# Results for crystals of space group Pmm2: formation energy and maximum atomic spin moment

Listed below are the formation energy and maximum atomic spin moment of 9 crystals of space group Pmm2, as calculated with PBEsol using the unnamed plane-wave code.

```
crystal,formation energy (eV/atom),max. spin moment of an atom (μB)
ZnCdCu2O4,-0.741,0.65
In2Co3Pd3Bi2,0.062,1.32
Ba2VMnO6,-2.563,2.85
MnFe2Ni6Pt3,-0.173,3.36
MnFe2Pd8Pt,-0.136,3.82
Co3Ni3Sn2,-0.053,1.21
FeNi6Pt,-0.048,2.86
Ti2Al3Co,-0.390,0.35
In2Co3Ag3Bi2,0.252,1.25
```

With 0.252 eV/atom, In2Co3Ag3Bi2 has the highest formation energy of all crystals in the table, whereas the formation energy of Ba2VMnO6 is lowest, at -2.563 eV/atom. When the crystals are compared by maximum atomic spin moment, no consistent trend in the formation energy is observed. A mean formation energy of -0.957 eV/atom is obtained for the 3 crystals that contain manganese, compared with -0.153 eV/atom for the rest.